The maximum shift of a host atom and outward shift of the neighbours of point defects in crystals that contain indium

The table below lists the maximum shift of a host atom and outward shift of the neighbours of 12 point defects in crystals that contain indium. All values were calculated with r2SCAN in VASP 6.6.1.

| crystal | crystal structure | defect | max. shift of a host atom (Å) | mean outward shift of neighbours (Å) |
|---|---|---|---|---|
| Y2ScInN4 | I-4m2 | N vacancy (next to 2 In, 1 Sc and 3 Y), cell of 31 atoms | 0.1 | 0.030 |
| AlGaIn2Sb4 | P-4m2 | In-on-Ga antisite, cell of 32 atoms | 0.1 | 0.124 |
| Al2InBP4 | Cm | Al-on-B antisite, cell of 32 atoms | 0.3 | 0.233 |
| Al4InAs2P3 | R3m | Al-on-P antisite (next to 3 Al and 1 In), cell of 40 atoms | 0.2 | 0.144 |
| Ga2In2SbAs3 | Pm | Ga-on-As antisite (site 3 of 3), cell of 32 atoms | 0.1 | −0.058 |
| Al2InSbAs2 | Imm2 | As vacancy (next to 2 Al and 2 In), cell of 29 atoms | 0.9 | −0.370 |
| MgIn4CdSe8 | F-43m | Se vacancy (next to 1 Cd and 3 In), cell of 27 atoms | 1.9 | 0.687 |
| Nb12Al3In | Pmmm | Al vacancy (site 2 of 2), cell of 31 atoms | 0.0 | 0.011 |
| Al2InSb3 | Cm | Al-on-In antisite (site 2 of 2), cell of 24 atoms | 0.1 | −0.106 |
| AlGaIn3As5 | R3m | As vacancy (next to 1 Al and 3 In), cell of 29 atoms | 0.4 | −0.299 |
| In2Ag9Au | P4/mmm | Au-on-In antisite, cell of 24 atoms | 0.0 | −0.020 |
| Y3InC | Pm-3m | Y-on-In antisite, cell of 35 atoms | 0.1 | 0.056 |

Of all the crystals in the table, the Se vacancy in MgIn4CdSe8 has the largest outward shift of the neighbours, 0.687 Å, and the As vacancy in Al2InSbAs2 has the smallest, −0.370 Å. Knowing the maximum shift of a host atom of a crystal here does not tell you much about its outward shift of the neighbours. On average, the outward shift of the neighbours is −0.146 Å for the 4 crystals that contain arsenic and 0.127 Å for the remaining ones.